The table below lists the shear modulus, longitudinal speed of sound and transverse speed of sound of 9 crystals that contain gallium, calculated with GFN1-xTB in tblite 0.8.0.

| crystal | shear modulus (GPa) | longitudinal speed of sound (km/s) | transverse speed of sound (km/s) |
|---|---|---|---|
| Ga3In2As5 (Imm2) | 24.1 | 4.1 | 2.09 |
| Al6Ga2As7P (Cm) | 29.6 | 5.1 | 2.71 |
| ScGa3O6 (R-3) | 26.4 | 5.4 | 2.15 |
| AlGa2As3 (Pm) | 26.6 | 4.5 | 2.39 |
| AlGa5As6 (P3m1) | 26.5 | 4.1 | 2.34 |
| Al4GaAs4P (I-4) | 30.8 | 5.3 | 2.83 |
| Al7Ga2As6P3 (Cm) | 30.7 | 5.4 | 2.89 |
| Al3Ga2As3P2 (R3m) | 32.6 | 5.3 | 2.93 |
| Al2GaAs3 (Cm) | 28.6 | 4.9 | 2.58 |

The shear modulus ranges from 24.1 GPa for Ga3In2As5 to 32.6 GPa for Al3Ga2As3P2. Crystals with a higher shear modulus generally have a higher transverse speed of sound as well, although the trend is not without exceptions. For Al4GaAs4P and Al7Ga2As6P3 the pattern is reversed: Al4GaAs4P has the higher shear modulus (30.8 GPa vs 30.7 GPa) but the lower transverse speed of sound (2.83 km/s vs 2.89 km/s).